Table of density and minimum optical phonon frequency: crystals that contain ruthenium

For 7 crystals that contain ruthenium we have calculated the density and minimum optical phonon frequency with PBEsol, and the runs were done in the unnamed code. The results are tabulated below. Mean atomic masses are worked out from the formulae alone and are not part of the computed results.

```
crystal            structure  density (g/cm³)  min. optical phonon at Γ (cm⁻¹)  mean atomic mass (u)
AlCuRu2              Heusler            9.457                           156.69                 73.17
AlCoCuRu                P4mm            8.629                           180.33                 62.63
Ba2LaRuO6                R-3            6.620                            41.61                 61.06
TiAlCoRu               F-43m            7.622                           248.03                 58.71
BaRuO3      cubic perovskite            7.594                           141.02                 57.28
Al4CoNiRu2            I4/mmm            7.154                           146.25                 53.46
Ba2ScRuO6              Fm-3m            6.503                           116.45                 51.67
```

There is a general tendency in the table for a higher density to go with a higher minimum optical phonon frequency, although it does not hold for every pair. Compare AlCuRu2 and TiAlCoRu. Although AlCuRu2 has the higher density (9.457 g/cm³, with 7.622 g/cm³ for TiAlCoRu), its minimum optical phonon frequency is lower, at 156.69 cm⁻¹ against 248.03 cm⁻¹.